**Calculated values of maximum gap near the Fermi level, distance to the site's neighbours and change in volume per atom for point defects in crystals that contain tin**

The maximum gap near the Fermi level, distance to the site's neighbours and change in volume per atom of 7 point defects in crystals that contain tin were computed at the r2SCAN level with the unnamed code. The table below gives the results.

| crystal | crystal structure | defect | max. gap near the Fermi level (eV) | mean distance to neighbours (Å) | change in volume (%) |
|---|---|---|---|---|---|
| Cu2ZnSnSe4 | I-4 | Cl-doped, cell of 40 atoms | 0.334 | 2.62 | 0.602 |
| MgSnO3 | R-3 | Cu-doped, cell of 40 atoms | 1.418 | 2.14 | 0.027 |
| BaSn2PbO6 | Amm2 | 16.7% F | 0.411 | 2.36 | 10.938 |
| MgCdSn2O6 | R3 | In-doped, cell of 40 atoms | 2.335 | 2.17 | 0.497 |
| SnO2 | I4_1/amd | F-doped, cell of 30 atoms | 1.933 | 2.26 | 2.473 |
| Sr2HfSnO6 | C2/m | 4.17% F | 3.497 | 2.27 | 1.987 |
| SnTe | rock salt | 6.25% S | 0.204 | 3.13 | 0.534 |

The largest maximum gap near the Fermi level in the table belonged to Sr2HfSnO6 with 4.17% F (3.497 eV), the smallest to SnTe with 6.25% S (0.204 eV). Where the maximum gap near the Fermi level was larger, the distance to the site's neighbours was usually smaller. Against this, Sr2HfSnO6 with 4.17% F had a larger maximum gap near the Fermi level than Cu-doped MgSnO3 (3.497 eV and 1.418 eV), while its distance to the site's neighbours was larger (2.27 Å and 2.14 Å).